For 11 point defects in crystals that contain gallium, the outward shift of the neighbours and maximum shift of a host atom were calculated with PBE using VASP 6.6.1, and the results are given in the following table.

| crystal | crystal structure | defect | mean outward shift of neighbours (Å) | max. shift of a host atom (Å) |
|---|---|---|---|---|
| Ti2AlGa | Cmmm | Ga-on-Al antisite, cell of 32 atoms | 0.000 | 0.03 |
| Al3GaAsP3 | Pmm2 | Ga vacancy, cell of 31 atoms | -0.015 | 0.05 |
| AlGa2P3 | P3m1 | Ga vacancy (site 1 of 2), cell of 23 atoms | -0.051 | 0.05 |
| GaAl3N4 | Pm | Al-on-Ga antisite, cell of 32 atoms | -0.055 | 0.06 |
| Al6GaBN8 | P-42m | N vacancy (next to 3 Al and 1 Ga), cell of 31 atoms | -0.033 | 0.07 |
| AlGaIn2O6 | P-6m2 | O vacancy (next to 3 Ga), cell of 29 atoms | -0.097 | 0.10 |
| GaIn3Pt2 | P-4m2 | In vacancy (site 2 of 3), cell of 23 atoms | 0.067 | 0.13 |
| GaAlSb2 | R3m | Ga-on-Sb antisite (next to 3 Al and 1 Ga), cell of 28 atoms | -0.162 | 0.22 |
| Al2Ga3InP6 | P3m1 | P vacancy (site 3 of 6), cell of 35 atoms | -0.160 | 0.24 |
| Al7GaP2N6 | Cm | N vacancy (site 5 of 6), cell of 31 atoms | -0.057 | 0.30 |
| Al2GaSb2As | Pm | As vacancy (next to 2 Al and 2 Ga), cell of 23 atoms | -0.216 | 0.66 |

The outward shift of the neighbours ranged from -0.216 Å for the As vacancy in Al2GaSb2As to 0.067 Å for the In vacancy in GaIn3Pt2. A smaller maximum shift of a host atom was usually found in the crystals whose outward shift of the neighbours was larger. This tendency did not hold for the In vacancy in GaIn3Pt2 and the Ga vacancy in AlGa2P3. Although the In vacancy in GaIn3Pt2 had the larger outward shift of the neighbours (0.067 Å against -0.051 Å), its maximum shift of a host atom of 0.13 Å was larger than the 0.05 Å of the Ga vacancy in AlGa2P3.